## Calculated band gap and electron affinity of films that contain phosphorus

Below are band gap and electron affinity for 9 films that contain phosphorus. These are calculated values, obtained with PBE in GPAW 26.7.0. Relaxation of the structures was done earlier with PBEsol, not with the method used here.

| crystal | crystal structure | film | band gap (eV) | electron affinity (eV) |
|---|---|---|---|---|
| Al6SbAsP4(010) | Cm | 11.9 Å | 0.628 | 4.349 |
| GaTlAsP(11-20) | P3m1 | 10.2 Å | 0.647 | 4.202 |
| GaIn2AsP2(010) | Imm2 | 12.3 Å | 0.966 | 4.005 |
| Ga3AsP2(100) | Imm2 | 7.8 Å | 1.152 | 4.082 |
| Ga2PN(11-20) | P3m1 | 7.0 Å | 1.159 | 4.163 |
| RbTiPBr2(11-20) | P-6m2 | 6.3 Å | 1.383 | 3.018 |
| Al2AsP(010) | Pmc2_1 | 20.4 Å | 1.386 | 3.965 |
| AlGaIn2P4(010) | Cm | 10.0 Å | 1.474 | 3.828 |
| In2TlP3(11-20) | P3m1 | 4.2 Å | 1.672 | 3.519 |

Al6SbAsP4(010) and RbTiPBr2(11-20) mark the two ends of the electron affinity range. The value is 4.349 eV for Al6SbAsP4(010) and 3.018 eV for RbTiPBr2(11-20). Where the electron affinity is larger, the band gap is mostly smaller. Compare Ga2PN(11-20) with GaIn2AsP2(010). The electron affinity is 4.163 eV for Ga2PN(11-20) and 4.005 eV for GaIn2AsP2(010). The band gap is 1.159 eV for Ga2PN(11-20) and 0.966 eV for GaIn2AsP2(010), so Ga2PN(11-20) has the larger band gap despite its larger electron affinity. AlGaIn2P4(010) and RbTiPBr2(11-20) also break the trend. The electron affinity is larger for AlGaIn2P4(010): 3.828 eV against 3.018 eV. The band gap of AlGaIn2P4(010) is nevertheless larger than that of RbTiPBr2(11-20), at 1.474 eV against 1.383 eV. Compare GaIn2AsP2(010) (electron affinity 4.005 eV, band gap 0.966 eV) with Al2AsP(010) (electron affinity 3.965 eV, band gap 1.386 eV). The electron affinities are close, the band gaps clearly differ. Mean electron affinity: 4.121 eV for the 5 crystals that contain arsenic, 3.632 eV for the rest.